The table below lists the density, mean nearest-neighbour distance, minimum direct gap and formation energy of 8 crystals that contain lead, calculated with PBEsol in GPAW 26.7.0.

```
crystal	structure	density (g/cm³)	mean nearest-neighbour distance (Å)	minimum direct gap (eV)	formation energy (eV/atom)
HfAl2PbO6	P4/mmm	8.758	1.99	2.9	-2.5378
MgPbN2	R-3m	8.757	2.30	0.6	0.1243
CaHfSnPbO6	F-43m	7.880	2.20	3.3	-2.3633
Sr2HfPbO6	Fm-3m	7.565	2.23	2.7	-2.5365
SrZrTiPbO6	Pmm2	6.614	2.05	2.8	-2.8651
InPbAsSe	R3m	6.000	2.72	0.6	-0.1504
PbCl2	fluorite	5.590	2.99	3.9	-1.1917
Rb2SnPbF6	P4/mmm	4.814	2.53	1.9	-2.4161
```

Where the density is higher, the mean nearest-neighbour distance is in most cases smaller. Compared with SrZrTiPbO6, MgPbN2 has the higher density (8.757 g/cm³ against 6.614 g/cm³), but its mean nearest-neighbour distance, 2.30 Å, is larger than the 2.05 Å of SrZrTiPbO6.